The values in the following table, the effective hole mass and band gap of 8 crystals that contain aluminium, were obtained from AM05 calculations in VASP. The crystal structures had been relaxed beforehand with a different method, r2SCAN. Whether each of these crystals can be made is not something these calculations can decide, and some of them have so far existed only on paper.

| crystal | hole mass (mₑ) | band gap (eV) |
|---|---|---|
| AlInBAs3 (Cm) | 0.13 | 0.4 |
| Al3In2As3P2 (R3m) | 0.22 | 0.9 |
| Al3CuP2Se2 (P-4m2) | 0.55 | 0.9 |
| AlGa2As2P (P3m1) | 0.15 | 1.1 |
| Al3AsP2 (P-4m2) | 0.33 | 1.3 |
| GaAlN2 (Cm) | 0.59 | 3.0 |
| La2YAl3O9 (P-3m1) | 0.84 | 3.2 |
| Al2GaB3N6 (P3m1) | 0.71 | 3.5 |

The band gap and the effective hole mass largely go together: a larger band gap usually comes with a larger effective hole mass. One exception is AlGa2As2P, which has a larger band gap than Al3CuP2Se2 (1.1 eV against 0.9 eV) but a smaller effective hole mass (0.15 mₑ against 0.55 mₑ). The band gap ranges from 0.4 eV for AlInBAs3 up to 3.5 eV for Al2GaB3N6.